### Defect formation energy and gap between filled and empty levels for a set of point defects in crystals that contain oxygen

The table below lists the calculated defect formation energy and gap between filled and empty levels of 10 point defects in crystals that contain oxygen. All values were obtained with PBE in Quantum ESPRESSO.

```
crystal	crystal structure	defect	defect formation energy (eV)	gap between filled and empty levels (eV)
Mg3Zn5O8	Pm	Mg-on-Zn antisite (site 2 of 5), cell of 32 atoms	-2.42	1.7
SrTi2PbO6	Pmm2	O interstitial, cell of 31 atoms	1.20	2.3
ZrSO	P4/nmm	Li interstitial, cell of 25 atoms	1.58	0.0
ZrHfTi2O8	Pm	O vacancy (site 1 of 8), cell of 23 atoms	6.18	0.6
MgZn3Cd2O6	P3m1	Mg interstitial, cell of 37 atoms	-0.69	0.0
Li2NbSbO6	R3	Li-on-Nb antisite, cell of 40 atoms	11.60	0.0
ZrO2	Pbcn	O vacancy, cell of 23 atoms	1.36	1.1
Zr3GeO8	I-42m	Ge-on-Zr antisite (8-fold site), cell of 24 atoms	8.20	1.8
NaCuO	I4/mmm	Na vacancy, cell of 35 atoms	2.39	0.0
Y2O3	P-3m1	O vacancy (4-fold site), +1% biaxial strain in the (0001) plane, cell of 29 atoms	6.41	1.1
```

The defect formation energy does not follow the gap between filled and empty levels in any evident way for this set of crystals. Among these crystals, the Li-on-Nb antisite in Li2NbSbO6 has the highest defect formation energy (11.60 eV), while the Mg-on-Zn antisite in Mg3Zn5O8 has the lowest (-2.42 eV).